**Distance to the site's neighbours and gap between filled and empty levels of silicon-doped crystals that contain carbon**

For 8 silicon-doped crystals that contain carbon, the distance to the site's neighbours and gap between filled and empty levels were calculated with r2SCAN, using VASP. The results are gathered in the table below.

<table>
<tr><th>crystal</th><th>crystal structure</th><th>defect</th><th>mean distance to neighbours (Å)</th><th>gap between filled and empty levels (eV)</th></tr>
<tr><td>Ag2CO3</td><td>P2_1/m</td><td>Si-doped, cell of 36 atoms</td><td>1.608</td><td>0.63</td></tr>
<tr><td>CuCSN</td><td>P6_3mc</td><td>Si-doped, cell of 32 atoms</td><td>1.640</td><td>0.00</td></tr>
<tr><td>Na2MgC2O6</td><td>R-3</td><td>Si-doped, cell of 44 atoms</td><td>1.562</td><td>5.17</td></tr>
<tr><td>Y2CN2O2</td><td>P6_3/mmc</td><td>Si-doped, cell of 42 atoms</td><td>1.572</td><td>2.42</td></tr>
<tr><td>Al4C3</td><td>R-3m</td><td>Si-doped, −1.5% biaxial strain in the (0001) plane, cell of 28 atoms</td><td>2.192</td><td>0.09</td></tr>
<tr><td>ScAl3C3</td><td>P6_3/mmc</td><td>Si-doped, cell of 42 atoms</td><td>1.932</td><td>0.00</td></tr>
<tr><td>C</td><td>diamond</td><td>Si-doped, cell of 32 atoms</td><td>1.744</td><td>3.95</td></tr>
<tr><td>Y2CS</td><td>R-3m</td><td>Si-doped, cell of 28 atoms</td><td>2.737</td><td>0.00</td></tr>
</table>

The distance to the site's neighbours ranges from 1.562 Å for Si-doped Na2MgC2O6 to 2.737 Å for Si-doped Y2CS. Crystals with a larger gap between filled and empty levels tend to have a smaller distance to the site's neighbours. The tendency is not without exceptions. Compare Si-doped Al4C3 with Si-doped CuCSN: the gap between filled and empty levels of Si-doped Al4C3, 0.09 eV, is larger than the 0.00 eV of Si-doped CuCSN, and yet the distance to the site's neighbours of Si-doped Al4C3, 2.192 Å, is larger than that of Si-doped CuCSN, 1.640 Å.